Calculated values of distance to the site's neighbours, density of states near the Fermi level and change in volume per atom for 16 point defects in crystals that contain hafnium follow. Method: r2SCAN, program: VASP.

```
crystal    crystal structure                                                defect  mean distance to neighbours (Å)  DOS within 0.4 eV of the Fermi level (states/eV per atom)  change in volume (%)
Hf                      Cmcm  12.5% Zr, +0.75% biaxial strain in the (10-10) plane                             3.16                                                       0.78                   0.4
Hf3Si2                P4/mbm                                              16.7% Zr                             2.78                                                       0.63                   0.8
Hf3VN4                  R-3m                                              16.7% Zr                             2.26                                                       0.45                   0.6
Hf8C5                   R-3m                                              3.12% Zr                             2.29                                                       0.38                   0.2
HfTiN2                P4/nmm                                               12.5% C                             2.23                                                       0.35                   0.9
ZrHf4TiN6                 Cm                                                25% Nb                             2.26                                                       0.33                  −1.2
Zr3HfN4                 Cmmm                                                 25% P                             2.52                                                       0.31                  13.4
HfTaAlC                P-3m1                             N-doped, cell of 32 atoms                             2.20                                                       0.30                  −0.4
HfTiSi3Ge                 C2                                              16.7% Sb                             2.83                                                       0.30                   1.4
HfMoN2                 P-6m2                            Na-doped, cell of 36 atoms                             2.36                                                       0.28                  −0.6
HfN                rock salt                                               3.7% Cd                             2.34                                                       0.26                   0.6
Zr3HfCN3                P3m1                             P-doped, cell of 32 atoms                             2.45                                                       0.25                   2.6
ZrHfN2                 P-6m2                            Na-doped, cell of 36 atoms                             2.37                                                       0.24                   0.3
ZrHf2CN2                I4mm                                                10% Ti                             2.28                                                       0.24                  −0.8
HfTi2C3                P-3m1                                               12.5% W                             2.18                                                       0.20                  −0.3
HfB2                  P6/mmm                                                25% Pb                             2.64                                                       0.13                   8.0
```

In this set, distance to the site's neighbours shows no clear dependence on density of states near the Fermi level. Of all entries, Hf with 12.5% Zr reaches the highest density of states near the Fermi level (0.78 states/eV per atom), while HfB2 with 25% Pb has the lowest (0.13 states/eV per atom).